Density, Fermi velocity and volume per atom of crystals that contain titanium

Below are density, Fermi velocity and volume per atom of 10 crystals that contain titanium. They come from revPBE calculations run in SIESTA 5.4.2. The mean atomic mass comes directly from the formula, not from the calculations.

```
crystal            density (g/cm³)  mean atomic mass (u)  mean Fermi velocity (×10⁵ m/s)  volume per atom (Å³)
TiAg (P4/nmm)                 7.36                    78                             3.7                  17.6
TiW (Cmmm)                   11.71                   116                             3.9                  16.4
TiRe2Mo (Heusler)            13.85                   129                             4.0                  15.5
TiCr2Mo (Heusler)             7.37                    62                             4.0                  14.0
TiNiSi2 (P4/mmm)              5.17                    41                             4.1                  13.1
TiVCN (R3m)                   5.45                    31                             4.1                   9.5
TiMo (Cmmm)                   7.33                    72                             4.2                  16.3
TiSi (Cmmm)                   4.23                    38                             4.4                  14.9
TiTaC2 (R-3m)                 9.68                    63                             6.6                  10.8
TiTaN2 (P4/mmm)              10.26                    64                             8.4                  10.4
```

The highest Fermi velocity belongs to TiTaN2. The lowest belongs to TiAg. Sorting by the volume per atom roughly sorts the crystals by the Fermi velocity in reverse. TiMo and TiCr2Mo go against the tendency. The volume per atom is larger for TiMo, at 16.3 Å³ against 14.0 Å³. Its Fermi velocity is still higher, at 4.2 ×10⁵ m/s against 4.0 ×10⁵ m/s. Volumes from revPBE tend to be slightly larger than measured ones. So the densities come out slightly too low.